Crystals of space group I4_1/a that contain oxygen: calculated lattice parameter c and mean nearest-neighbour distance

This table collects PBE results for the lattice parameter c and mean nearest-neighbour distance of 11 crystals of space group I4_1/a that contain oxygen. I performed the calculations with Quantum ESPRESSO 7.5.

| crystal | c (Å) | mean nearest-neighbour distance (Å) |
|---|---|---|
| NaIO4 | 12.27 | 1.936 |
| CaWO4 | 11.51 | 1.917 |
| BiAsO4 | 11.89 | 1.859 |
| RbIO4 | 13.48 | 2.004 |
| SrWO4 | 12.13 | 1.939 |
| BiVO4 | 11.77 | 1.854 |
| BaWO4 | 12.90 | 1.966 |
| NbAlO4 | 10.36 | 1.833 |
| CaMoO4 | 11.57 | 1.902 |
| YVO4 | 11.31 | 1.842 |
| KIO4 | 13.01 | 1.981 |

In general, the mean nearest-neighbour distance is larger where the lattice parameter c is larger, although the trend is not strict. An exception is found for BiAsO4 and CaWO4: the lattice parameter c of BiAsO4 is larger (11.89 Å against 11.51 Å), yet its mean nearest-neighbour distance is smaller (1.859 Å against 1.917 Å). Of all entries, RbIO4 has the largest mean nearest-neighbour distance (2.004 Å) and NbAlO4 the smallest (1.833 Å). Along the series CaWO4 1.917 Å, SrWO4 1.939 Å, BaWO4 1.966 Å, the mean nearest-neighbour distance rises at every step.